# Table of elastic constant C13, elastic constant C11, formation energy and elastic constant C12 for crystals that contain boron

Calculations with SevenNet-0, performed in SevenNet, provide the elastic constant C13, elastic constant C11, formation energy and elastic constant C12 of the 11 crystals that contain boron tabulated below.

```
crystal,C13 (GPa),C11 (GPa),formation energy (eV/atom),C12 (GPa)
Ba3Mg2HgB3O9F3 (R3),45.9,100.60,-2.73,68.12
AlBSbN (P3m1),61.0,119.06,-0.25,48.69
Ba2ZnB6O12 (R-3),28.0,144.71,-2.57,48.61
Al4GaBN6 (P3m1),114.9,156.40,-1.09,333.45
AlBPN (P3m1),89.2,184.89,-0.68,91.50
AlBAsN (P3m1),102.9,203.15,-0.54,90.88
ScAl4BN6 (P3m1),132.6,209.75,-1.24,230.87
AlB3P2N2 (P3m1),128.9,217.12,-0.49,239.04
AlB4As4N (R3m),78.8,233.77,-0.23,97.23
ZrCoBC (P4/nmm),159.1,315.40,-0.64,212.24
CrMoB2 (I4_1md),259.8,388.62,-0.58,223.41
```

In general, the elastic constant C11 is higher where the elastic constant C13 is higher. The trend does not hold for all pairs. The elastic constant C13 of Al4GaBN6 is higher than that of AlB4As4N (114.9 GPa against 78.8 GPa), but its elastic constant C11 is lower (156.40 GPa against 233.77 GPa). Descending one group of the periodic table in the series AlBPN 89.2 GPa, AlBAsN 102.9 GPa, AlBSbN 61.0 GPa, the elastic constant C13 follows no uniform direction.